# Calculated change in volume per atom and substitution energy for silicon-doped crystals

Using MACE-MPA-0+D3(BJ) in MACE, the change in volume per atom and substitution energy were calculated for 13 silicon-doped crystals, and the results are tabulated below.

| crystal | crystal structure | defect | change in volume (%) | substitution energy (eV) |
|---|---|---|---|---|
| GaSe | P6_3/mmc | Si-doped, −0.8% biaxial strain in the (0001) plane, cell of 32 atoms | −0.379 | 0.7 |
| GaInO3 | R32 | Si-doped, cell of 40 atoms | −1.212 | −1.4 |
| BaO2 | I4/mmm | Si-doped, cell of 24 atoms | 3.765 | 3.2 |
| AlGa4InAs2P4 | Cm | Si-doped, cell of 36 atoms | 0.556 | 1.3 |
| AlGaIn2O6 | Cm | Si-doped, cell of 30 atoms | −0.765 | −4.2 |
| AlAs | zinc blende | Si-doped, cell of 54 atoms | 0.268 | 1.8 |
| GaInAs2 | P3m1 | Si-doped, cell of 36 atoms | −0.281 | 1.1 |
| Al3Ga3Sb4As2 | Cm | Si-doped, cell of 24 atoms | −2.126 | 0.7 |
| Ga3InSe4 | P3m1 | Si-doped, cell of 32 atoms | −1.946 | 0.4 |
| Al3SbAs2 | P3m1 | Si-doped, cell of 24 atoms | −1.654 | 0.7 |
| InAlSb2 | P-4m2 | Si-doped, −2.25% biaxial strain in the (001) plane, cell of 32 atoms | −0.200 | 0.9 |
| AlGaIn2As4 | R3m | Si-doped, cell of 32 atoms | −0.612 | 1.1 |
| Ga4Sb2AsP | Pm | Si-doped, cell of 32 atoms | 0.207 | 1.0 |

As a tendency, a larger change in volume per atom goes with a higher substitution energy. Si-doped AlGaIn2O6 and Si-doped Al3Ga3Sb4As2 run against this: Si-doped AlGaIn2O6 has the larger change in volume per atom (−0.765 % against −2.126 %), yet its substitution energy is lower, −4.2 eV against 0.7 eV.

The defects are neutral, and their energies are for atoms exchanged with the pure elements.